For 7 crystals of two elements, the density of states near the Fermi level and Fermi velocity were calculated with rSCAN, using VASP 6.6.1. The values are collected below. Before these calculations, the structures had been relaxed with PBEsol.

```
crystal	structure	DOS within 0.2 eV of the Fermi level (states/eV per atom)	mean Fermi velocity (×10⁵ m/s)
AgAu	NiAs type	0.260	8.78
SiGe	I-4m2	0.340	13.72
NbN	rock salt	0.454	8.90
CoAs	NiAs type	0.578	5.20
NbP	rock salt	0.671	7.53
NbAs	rock salt	0.824	5.92
Ta2Mo	CdI2 type	0.925	4.68
```

Crystals with a higher density of states near the Fermi level mostly have a lower Fermi velocity, though not in every case. SiGe and AgAu go the other way. Although the density of states near the Fermi level of SiGe is higher (0.340 states/eV per atom versus 0.260 states/eV per atom), its Fermi velocity of 13.72 ×10⁵ m/s is higher than the 8.78 ×10⁵ m/s found for AgAu. No crystal here has a Fermi velocity above that of SiGe, which is 13.72 ×10⁵ m/s, and none has one below that of Ta2Mo, which is 4.68 ×10⁵ m/s. For NbN 8.90 ×10⁵ m/s, NbP 7.53 ×10⁵ m/s, NbAs 5.92 ×10⁵ m/s, where one element moves down its group, the Fermi velocity goes down at each step.